The following table holds calculated values. It gives the Debye temperature, elastic constant C13 and mean nearest-neighbour distance for 8 crystals of three elements. The calculations used PET-OMat-S in UPET. The mean atomic mass is fixed by the composition. It was not calculated.

```
crystal   structure  mean atomic mass (u)  elastic Debye temperature (K)  C13 (GPa)  mean nearest-neighbour distance (Å)
LaAlGa        P-6m2                 78.54                          341.1         36                                2.809
Mg5HgS6        P3m1                 42.87                          287.7         38                                2.478
CuAg2O2        R-3m                 62.26                          236.7         93                                2.219
Ta2Si3C5        R3m                 50.62                          552.8        101                                1.958
LuBO3          R-3c                 46.76                          466.0        102                                1.558
HfCuN2     I4_1/amd                 67.51                          414.6        126                                2.135
Hf2CrN3      I4/mmm                 75.17                          504.9        132                                2.143
AlMo2N3         R32                 43.48                          604.7        245                                2.089
```

- The elastic constant C13 ranges from 36 GPa for LaAlGa to 245 GPa for AlMo2N3.
- In most cases, the crystal with the higher Debye temperature also has the higher elastic constant C13.
- LaAlGa and CuAg2O2 form an exception. LaAlGa has the higher Debye temperature of the two, with 341.1 K against 236.7 K. Its elastic constant C13, however, is lower, with 36 GPa against 93 GPa.
- 3 crystals in the table contain nitrogen. Their mean elastic constant C13 is 168 GPa. The mean for the other crystals is 74 GPa.